For 10 crystals of four elements we calculated the maximum atomic spin moments with PW91, running FLEUR MaX-R8.1, and the results are summarised below. The crystal structures had been relaxed beforehand with PBE. The mean atomic mass is not a calculated result but follows from the formula.

| crystal | max. spin moment of an atom (μB) | mean atomic mass (u) |
|---|---|---|
| Mn6GePbC2 (P4/mmm) | 2.2 | 63 |
| LiFe6SiGe3 (R3m) | 1.7 | 53 |
| Ti3Co3Si2Ge (P-6) | 0.0 | 50 |
| Fe2Co4SiSb (R-3m) | 2.7 | 62 |
| Li3NbFe3O8 (R-3m) | 3.9 | 27 |
| Cd2Co6CN (P4/mmm) | 1.1 | 60 |
| CoNiRh4S8 (F-43m) | 0.8 | 56 |
| ZrMnAlCo (F-43m) | 0.9 | 58 |
| ZrMnOsW (I-4m2) | 1.1 | 130 |
| Fe2Co4SiPb (R-3m) | 2.7 | 73 |

Of these crystals, Li3NbFe3O8 has the largest maximum atomic spin moment, at 3.9 μB, whilst Ti3Co3Si2Ge has the smallest maximum atomic spin moment, at 0.0 μB. In this table there is no clear relation between mean atomic mass and maximum atomic spin moment. Of the crystals listed, 4 contain iron. Their mean maximum atomic spin moment is 2.8 μB, compared with 1.0 μB for the rest.